Calculated density, volume per atom and minimum direct gap of crystals with the cubic perovskite structure that contain oxygen

The following table reports calculated density, volume per atom and minimum direct gap for 6 crystals with the cubic perovskite structure that contain oxygen, obtained with revPBE in Quantum ESPRESSO. The column for the mean atomic mass contains values derived from the chemical formulae, not from the calculations.

| crystal | density (g/cm³) | volume per atom (Å³) | minimum direct gap (eV) | mean atomic mass (u) |
|---|---|---|---|---|
| SrTiO3 | 4.90 | 12.433 | 2.20 | 36.70 |
| CaSnO3 | 5.04 | 13.621 | 2.10 | 41.36 |
| CaHfO3 | 6.31 | 14.021 | 4.10 | 53.31 |
| PbZrO3 | 7.73 | 14.882 | 2.52 | 69.28 |
| SnPbO3 | 8.71 | 14.257 | 1.90 | 74.78 |
| HfPbO3 | 9.82 | 14.663 | 2.54 | 86.74 |

Of all entries, the volume per atom is largest for PbZrO3, at 14.882 Å³, and smallest for SrTiO3, at 12.433 Å³. For the majority of entries, a crystal whose mean atomic mass is higher than that of another also has a larger volume per atom. For SnPbO3 and PbZrO3 the trend is reversed: SnPbO3 has the higher mean atomic mass of the two (74.78 u against 69.28 u), while its volume per atom is smaller (14.257 Å³ against 14.882 Å³). For the 3 crystals that contain lead, we obtain a mean volume per atom of 14.601 Å³, while the rest average 13.358 Å³.